### The elastic constant C13, formation energy, minimum optical phonon frequency and density of crystals that contain iridium from calculation

Calculations with the unnamed plane-wave code at the HSE06 level supply the elastic constant C13, formation energy, minimum optical phonon frequency and density of the 8 crystals that contain iridium assembled in the table.

<table>
<tr><th>crystal</th><th>C13 (GPa)</th><th>formation energy (eV/atom)</th><th>min. optical phonon at Γ (cm⁻¹)</th><th>density (g/cm³)</th></tr>
<tr><td>Cu2Ir (CdI2 type)</td><td>113</td><td>0.0729</td><td>87</td><td>13.780</td></tr>
<tr><td>PdIrO2 (R-3m)</td><td>173</td><td>-0.5155</td><td>143</td><td>11.050</td></tr>
<tr><td>Ta2Al3Ir (P6_3/mmc)</td><td>132</td><td>-0.6871</td><td>39</td><td>11.560</td></tr>
<tr><td>SrIrAs (P6_3/mmc)</td><td>38</td><td>-0.7413</td><td>50</td><td>8.459</td></tr>
<tr><td>NbRhIr2 (P4/mmm)</td><td>229</td><td>-0.7630</td><td>143</td><td>16.644</td></tr>
<tr><td>InIrO4 (I4_1md)</td><td>166</td><td>-0.9140</td><td>107</td><td>8.831</td></tr>
<tr><td>GaIrO4 (I4_1md)</td><td>181</td><td>-1.1288</td><td>147</td><td>8.857</td></tr>
<tr><td>AlIrO4 (I4_1md)</td><td>174</td><td>-1.6515</td><td>193</td><td>8.141</td></tr>
</table>

The highest elastic constant C13 in the set belongs to NbRhIr2 (229 GPa), and the lowest to SrIrAs (38 GPa). Taken together, the entries show the elastic constant C13 growing with the minimum optical phonon frequency in most cases, so that a higher minimum optical phonon frequency mostly goes with a higher elastic constant C13. One pair that goes against it is AlIrO4 and NbRhIr2. Although AlIrO4 has the higher minimum optical phonon frequency, 193 cm⁻¹ compared with 143 cm⁻¹, its elastic constant C13 of 174 GPa is lower than the 229 GPa of NbRhIr2. No monotonic trend in the elastic constant C13 appears along AlIrO4 174 GPa, GaIrO4 181 GPa, InIrO4 166 GPa, a series in which only one element moves down its group.